**Worked example: density, formation energy and volume per atom of crystals of space group P-3m1**

Here 10 crystals of space group P-3m1 are set out with their density, formation energy and volume per atom. None of these figures is measured: each was computed with MACE-MPA-0 in MACE.

```
crystal     density (g/cm³)  formation energy (eV/atom)  volume per atom (Å³)
GdLuO3                 9.33                       −3.67                13.536
ZrMoN2                 7.83                       −0.74                11.403
Nb3SnPb2O9             7.59                       −2.04                13.948
ZrNb2CN2               7.57                       −1.09                11.594
Pb3SeS2                7.49                       −0.55                28.251
La3Sb2S                6.04                       −1.55                31.702
Ti3BeGa2               5.48                       −0.27                14.743
Al3Ni2                 4.76                       −0.61                13.851
Rb4PdPtC4              4.44                       −0.08                25.850
RbNa2                  1.37                        0.05                52.955
```

As a general tendency, where the density is higher, the formation energy is lower. Compare ZrMoN2 with La3Sb2S. The density of ZrMoN2 is higher (7.83 g/cm³ against 6.04 g/cm³), while its formation energy is higher (−0.74 eV/atom against −1.55 eV/atom). Of all the crystals listed, GdLuO3 has the highest density (9.33 g/cm³) and RbNa2 the lowest (1.37 g/cm³).